Calculations with rVV10 in VASP gave the ionisation energy and minimum direct gap shown here. The table contains 6 films that contain oxygen. Atomic positions and cells were relaxed beforehand with r2SCAN.

| crystal | crystal structure | film | ionisation energy (eV) | minimum direct gap (eV) |
|---|---|---|---|---|
| Ba2SnPbO6(100) | I4/m | 5.9 Å | 5.343 | 1.1 |
| LiInO2(110) | I4_1/amd | 7.7 Å | 5.377 | 1.4 |
| In2O3(0001) | R-3c | 4.9 Å | 5.687 | 1.0 |
| SrSO3(010) | P2_1/m | 10.5 Å | 5.936 | 4.1 |
| HfTiO4(010) | P2_12_12 | 7.6 Å | 6.626 | 2.5 |
| ThGeO4(110) | I4_1/amd | 12.8 Å | 7.165 | 3.4 |

The largest minimum direct gap in the table belongs to SrSO3(010), at 4.1 eV. The smallest belongs to In2O3(0001), at 1.0 eV. A higher ionisation energy tends to go with a larger minimum direct gap. The rule does not hold for every pair. In2O3(0001) and Ba2SnPbO6(100) form an exception. The ionisation energy of In2O3(0001) is 5.687 eV, against 5.343 eV for Ba2SnPbO6(100). The minimum direct gap of In2O3(0001) is 1.0 eV, which is smaller than the 1.1 eV of Ba2SnPbO6(100).